Crystals of space group Pmm2 that contain tellurium: minimum direct gap and lattice parameter a

Calculated minimum direct gap and lattice parameter a of 7 crystals of space group Pmm2 that contain tellurium. Method LDA, program SIESTA.

```
crystal     minimum direct gap (eV)   a (Å)
ZnBeTeSe                      1.640  3.8990
MgZnTeSe                      1.319  4.2147
MgCdTeSe                      1.265  4.4012
WMo3Te8                       0.733  3.4992
BeCd2HgTe4                    0.722  4.3724
MgHgTeSe                      0.576  4.4439
Na2Zn2TeC                     0.305  3.7899
```

Lattice parameter a ranges from 3.4992 Å for WMo3Te8 to 4.4439 Å for MgHgTeSe. No clear link between lattice parameter a and minimum direct gap appears here.

3 crystals contain magnesium. Their mean lattice parameter a is 4.3533 Å, that of the others 3.8901 Å. The lattice parameter a of MgCdTeSe (4.4012 Å) is close to that of BeCd2HgTe4 (4.3724 Å), while their minimum direct gap differs clearly, 1.265 eV against 0.722 eV. MgZnTeSe 4.2147 Å, MgCdTeSe 4.4012 Å, MgHgTeSe 4.4439 Å: only one element changes, down a group, and lattice parameter a increases each time.